Calculated distance to the site's neighbours and change in volume per atom of point defects in crystals that contain selenium

For 12 point defects in crystals that contain selenium, the distance to the site's neighbours and change in volume per atom were calculated with rev-vdW-DF2, using VASP 6.6.1, and are collected in the table that follows.

| crystal | crystal structure | defect | mean distance to neighbours (Å) | change in volume (%) |
|---|---|---|---|---|
| Pt3SeS5 | P3m1 | 16.7% Fe | 2.33 | -1.5 |
| Ga3InSe4 | P3m1 | P-doped, cell of 32 atoms | 2.36 | -2.0 |
| W4TeSe7 | P3m1 | P-doped, cell of 36 atoms | 2.43 | -0.8 |
| Al2TeSe | P6_3mc | As-doped, cell of 32 atoms | 2.46 | -1.1 |
| PtSnSe4 | P-3m1 | W-doped, cell of 24 atoms | 2.54 | -2.6 |
| InSe | R3m | Ni-doped, cell of 28 atoms | 2.62 | -5.5 |
| AlInTeSe | P3m1 | 12.5% Sb | 2.66 | 1.0 |
| SnSe2 | CdI2 type | Zn-doped, cell of 27 atoms | 2.69 | -4.3 |
| Sb2Se3 | Pnma | Hg-doped, cell of 40 atoms | 2.73 | 0.0 |
| GeSb2Te3Se | R3m | As-doped, cell of 28 atoms | 2.77 | -2.2 |
| WMoTeSe3 | P3m1 | 5.56% I | 2.78 | 0.9 |
| Sb4Te5Se | C2/m | 25% Si | 2.88 | -4.9 |

No consistent connection between the change in volume per atom and the distance to the site's neighbours can be discerned in these data.